For 13 crystals that contain carbon, we calculated the minimum optical phonon frequency and shear modulus with MACE-MPA-0, using MACE, and gathered the results in the table.

<table>
<tr><th>crystal</th><th>min. optical phonon at Γ (cm⁻¹)</th><th>shear modulus (GPa)</th></tr>
<tr><td>Si4Ge2PbC3 (P3m1)</td><td>16.49</td><td>31.08</td></tr>
<tr><td>Zr2Hf4P5C (Cm)</td><td>44.63</td><td>84.03</td></tr>
<tr><td>Hf3CrC2N2 (P4mm)</td><td>46.51</td><td>142.59</td></tr>
<tr><td>V4ZnC3 (P6_3/mmc)</td><td>59.35</td><td>124.19</td></tr>
<tr><td>TiNbWC3 (P3m1)</td><td>65.40</td><td>169.19</td></tr>
<tr><td>Ti2Mo2CN3 (P3m1)</td><td>68.43</td><td>127.75</td></tr>
<tr><td>HfTa2SiC2 (P-3m1)</td><td>73.05</td><td>73.52</td></tr>
<tr><td>TaNbCrC3 (P3m1)</td><td>97.59</td><td>166.70</td></tr>
<tr><td>HfTaNb2C4 (Cmmm)</td><td>105.85</td><td>204.48</td></tr>
<tr><td>TaNb2C3 (Cmmm)</td><td>113.86</td><td>192.42</td></tr>
<tr><td>Ti3MoCN3 (Amm2)</td><td>118.67</td><td>146.05</td></tr>
<tr><td>HfV2CN2 (P3m1)</td><td>119.81</td><td>132.95</td></tr>
<tr><td>VWC2 (P-3m1)</td><td>148.27</td><td>212.32</td></tr>
</table>

There is a clear tendency here for a higher minimum optical phonon frequency to come with a higher shear modulus. Compare HfTa2SiC2 with Hf3CrC2N2. HfTa2SiC2 has a higher minimum optical phonon frequency, 73.05 cm⁻¹ against 46.51 cm⁻¹, and still its shear modulus, at 73.52 GPa, is lower than that of Hf3CrC2N2, at 142.59 GPa. No crystal in the table exceeds the minimum optical phonon frequency of VWC2, at 148.27 cm⁻¹, and none falls below that of Si4Ge2PbC3, at 16.49 cm⁻¹. Split the table in two. The 3 crystals that contain vanadium average 109.14 cm⁻¹ in minimum optical phonon frequency, the others 75.05 cm⁻¹.